## Films with (110) faces and their calculated density of states near the Fermi level and work function

Each of the 10 films with (110) faces in the table was calculated with MS2 in GPAW, and the rows give the resulting density of states near the Fermi level and work function. The structures used here had been relaxed beforehand with a different method, PBEsol.

```json
[
  {"crystal": "LiZn(110)", "crystal structure": "CsCl type", "film": "10.7 Å", "DOS within 0.2 eV of the Fermi level (states/eV per atom)": 0.37, "work function (eV)": 3.599},
  {"crystal": "Zr2Cu(110)", "crystal structure": "I4/mmm", "film": "11.3 Å", "DOS within 0.2 eV of the Fermi level (states/eV per atom)": 0.97, "work function (eV)": 3.919},
  {"crystal": "Al2Cu(110)", "crystal structure": "Pmmm", "film": "8.7 Å", "DOS within 0.2 eV of the Fermi level (states/eV per atom)": 0.41, "work function (eV)": 4.280},
  {"crystal": "HfRu(110)", "crystal structure": "–", "film": "9 Å, Hf at the surface", "DOS within 0.2 eV of the Fermi level (states/eV per atom)": 0.58, "work function (eV)": 4.491},
  {"crystal": "W5Mo2(110)", "crystal structure": "C2/m", "film": "4.3 Å", "DOS within 0.2 eV of the Fermi level (states/eV per atom)": 1.01, "work function (eV)": 4.583},
  {"crystal": "ZnCu(110)", "crystal structure": "CsCl type", "film": "12.3 Å", "DOS within 0.2 eV of the Fermi level (states/eV per atom)": 0.29, "work function (eV)": 4.752},
  {"crystal": "AlGaIrRu(110)", "crystal structure": "P4mm", "film": "4.2 Å", "DOS within 0.2 eV of the Fermi level (states/eV per atom)": 1.02, "work function (eV)": 4.831},
  {"crystal": "Ta(110)", "crystal structure": "bcc", "film": "11.6 Å", "DOS within 0.2 eV of the Fermi level (states/eV per atom)": 1.32, "work function (eV)": 4.849},
  {"crystal": "TeSe(110)", "crystal structure": "P4/mmm", "film": "11.6 Å", "DOS within 0.2 eV of the Fermi level (states/eV per atom)": 0.50, "work function (eV)": 4.912},
  {"crystal": "Cu2Au(110)", "crystal structure": "–", "film": "8 Å, Au at the surface", "DOS within 0.2 eV of the Fermi level (states/eV per atom)": 0.33, "work function (eV)": 5.016}
]
```

The work function and the density of states near the Fermi level show no clear relation in this table. Of all crystals in the table, Ta(110) has the highest density of states near the Fermi level, at 1.32 states/eV per atom, and ZnCu(110) the lowest, at 0.29 states/eV per atom.